Here we look at 14 crystals of space group P3m1. Their density and mean nearest-neighbour distance were calculated in SevenNet with SevenNet-0, and the table below shows the results. Unlike the other columns, the mean atomic mass was not calculated but simply follows from the formula of each crystal.

| crystal | density (g/cm³) | mean nearest-neighbour distance (Å) | mean atomic mass (u) |
|---|---|---|---|
| InNi2AgBi | 9.7 | 2.65 | 109.81 |
| Co3Ni4Sn4 | 9.1 | 2.51 | 80.58 |
| V4Co3Sn4 | 8.2 | 2.55 | 77.76 |
| TiSnPbC | 7.5 | 2.44 | 96.45 |
| Mn3Cu3Sb2As | 6.8 | 2.54 | 74.88 |
| MgSnPbSe3 | 6.2 | 2.92 | 97.85 |
| InCuO2 | 6.1 | 2.08 | 52.59 |
| Zn2HgSeS2 | 5.6 | 2.44 | 79.07 |
| YSc3In4N8 | 5.2 | 2.15 | 49.69 |
| Be3HgSe2S2 | 5.0 | 2.20 | 56.21 |
| Al3InN4 | 4.4 | 1.92 | 31.47 |
| Si4Ge3C | 3.8 | 2.22 | 42.78 |
| Sc5BN6 | 3.3 | 1.98 | 26.64 |
| Al3As2P | 3.2 | 2.43 | 43.63 |

As for the density, the two ends of the range are marked by InNi2AgBi with 9.7 g/cm³ and by Al3As2P with 3.2 g/cm³. Crystals with a higher mean atomic mass tend to have a higher density as well. You can see an exception in MgSnPbSe3 and V4Co3Sn4: MgSnPbSe3 has the higher mean atomic mass of the two, 97.85 u compared with 77.76 u, and still its density (6.2 g/cm³) is lower than that of V4Co3Sn4 (8.2 g/cm³). For MgSnPbSe3, the heavier atoms are outweighed by the room they take up, with a volume per atom of 26.3 Å³ against 15.8 Å³ for V4Co3Sn4. Dividing mass by volume per atom then gives MgSnPbSe3 the lower density. If we split the table into the 4 crystals that contain tin and the remaining ones, the mean density is 7.8 g/cm³ for the first group and 5.3 g/cm³ for the second. Compare Co3Ni4Sn4 and Zn2HgSeS2: their mean atomic mass is almost the same (80.58 u and 79.07 u), but their density clearly differs, 9.1 g/cm³ against 5.6 g/cm³.